## Defect formation energy and density of states near the Fermi level of hydrogen interstitials in crystals that contain germanium

This table contains calculated values of defect formation energy and density of states near the Fermi level for 7 hydrogen interstitials in crystals that contain germanium. All calculations were done in VASP using PBE.

| crystal | crystal structure | defect | defect formation energy (eV) | DOS within 0.4 eV of the Fermi level (states/eV per atom) |
|---|---|---|---|---|
| Si2GeC | P3m1 | H interstitial, cell of 37 atoms | 0.37 | 0.185 |
| Ti5Ge3 | P6_3/mcm | H interstitial, cell of 33 atoms | -0.47 | 0.810 |
| Ge | R-3 | H interstitial, +1% biaxial strain in the (0001) plane, cell of 33 atoms | 0.51 | 0.218 |
| NiPt3Si3Ge | Pm | H interstitial, cell of 33 atoms | 1.13 | 0.296 |
| Pd3PtGe4 | Pm | H interstitial, cell of 33 atoms | 1.04 | 0.305 |
| Ge3C | P3m1 | H interstitial, cell of 37 atoms | -0.15 | 0.204 |
| TaGe2 | P6_222 | H interstitial, cell of 28 atoms | 0.91 | 0.326 |

The density of states near the Fermi level is highest for the H interstitial in Ti5Ge3 (0.810 states/eV per atom) and lowest for the H interstitial in Si2GeC (0.185 states/eV per atom). No clear relation between the defect formation energy and the density of states near the Fermi level can be seen in this table. All defects are taken as neutral. Their energies refer to atoms exchanged with the pure elements.